## Films that contain oxygen: band gap, ionisation energy and electron affinity

I ran PBEsol calculations in Quantum ESPRESSO 7.5 for 9 films that contain oxygen, and the table collects their band gap, ionisation energy and electron affinity.

| crystal | crystal structure | film | band gap (eV) | ionisation energy (eV) | electron affinity (eV) |
|---|---|---|---|---|---|
| TaNO(001) | P2_1/c | 7.7 Å | 1.868 | 7.0 | 5.1 |
| BaSnO2(010) | P2_1/c | 10.9 Å | 1.923 | 3.5 | 1.5 |
| V2Zn2O7(110) | C2/m | 10.1 Å | 2.289 | 7.6 | 5.3 |
| NaHO(010) | P2_1/m | 6.7 Å | 2.697 | 4.2 | 1.5 |
| LaYO3(010) | C2/m | 7.6 Å | 2.805 | 4.2 | 1.4 |
| Y6Sc3Al3S4O14(11-20) | – | 8 Å, S at the surface | 3.103 | 7.2 | 4.1 |
| ZrHfO4(010) | P2_1/c | 7.3 Å | 3.652 | 7.5 | 3.8 |
| HfSiO4(110) | I4_1/amd | 11.6 Å | 4.604 | 7.9 | 3.3 |
| SiO2(100) | rutile | 12.6 Å | 4.688 | 8.5 | 3.9 |

Ionisation energy ranges from 3.5 eV for BaSnO2(010) up to 8.5 eV for SiO2(100). Where the band gap is larger, the ionisation energy is usually higher too. LaYO3(010) does not fit the trend. Compared with V2Zn2O7(110), its band gap is larger (2.805 eV against 2.289 eV), while its ionisation energy is lower (4.2 eV against 7.6 eV).